### Table of maximum atomic spin moments: crystals that contain zinc

I used SIESTA 5.4.2 with vdW-DF2 to calculate the maximum atomic spin moments of the 8 crystals that contain zinc in this table. I did not relax the structures with the method used for these numbers. They were relaxed with PBEsol first. I did not calculate the mean atomic mass. It is fixed by the formula of each crystal.

```
crystal     structure  mean atomic mass (u)  max. spin moment of an atom (μB)
ZnCr2O4        spinel                 33.34                               2.8
ZnFeCo2Ni4       Pmm2                 59.23                               2.6
Mn2ZnS3          Immm                 45.24                               4.1
Mn2ZnS3          C2/c                 45.24                               4.2
ZnFe2Ni3       P4/mmm                 58.86                               2.6
ZnNi2O4        spinel                 35.25                               0.8
Mn2ZnNi3       P4/mmm                 58.56                               3.4
Mn2ZnS3          C2/m                 45.24                               4.2
```

Taking only the 4 crystals that contain manganese, I get a mean maximum atomic spin moment of 4.0 μB, against 2.2 μB for all other entries. The mean atomic mass and the maximum atomic spin moment do not appear to be related in any clear way here.